For 14 crystals that contain cobalt, the table gives the net spin moments per atom as obtained from PBEsol calculations carried out with FLEUR. The geometries entering these calculations come from an earlier relaxation with LDA. The mean atomic mass in the table is not a result of the calculations but follows directly from the chemical formula.

| crystal | net moment per atom (μB) | mean atomic mass (u) |
|---|---|---|
| CoIr (R-3m) | 0.000 | 125.58 |
| CoPd6Si (P4/mmm) | 0.000 | 90.69 |
| CoPt6Si (P4/mmm) | 0.000 | 157.19 |
| CoAu6Si (P4/mmm) | 0.000 | 158.60 |
| CoNi4Pt2Ru (Pmmm) | 0.306 | 98.12 |
| MnGa2Co (Heusler) | 0.372 | 63.33 |
| Co2B (I4/mcm) | 0.563 | 42.89 |
| CoNi2Cu (Cmmm) | 0.649 | 59.97 |
| MnCoSi (Pnma) | 0.917 | 47.32 |
| CoPd (R-3m) | 1.082 | 82.68 |
| FeCoRuSi (F-43m) | 1.111 | 60.98 |
| Fe3CoNi8 (P2/m) | 1.224 | 58.00 |
| Co2Pd (CdI2 type) | 1.242 | 74.76 |
| Fe2CoNi (P4/mmm) | 1.342 | 57.33 |

- There is a general tendency in the table for the mean atomic mass to be lower when the net spin moment per atom is larger.
- Co2Pd and Co2B go against this trend. Co2Pd has the larger net spin moment per atom of the two (1.242 μB against 0.563 μB), yet its mean atomic mass, 74.76 u, is higher than that of Co2B, 42.89 u.
- Taking the 3 crystals that contain iron as one group and the rest as another, the mean net spin moment per atom comes to 1.226 μB and 0.466 μB.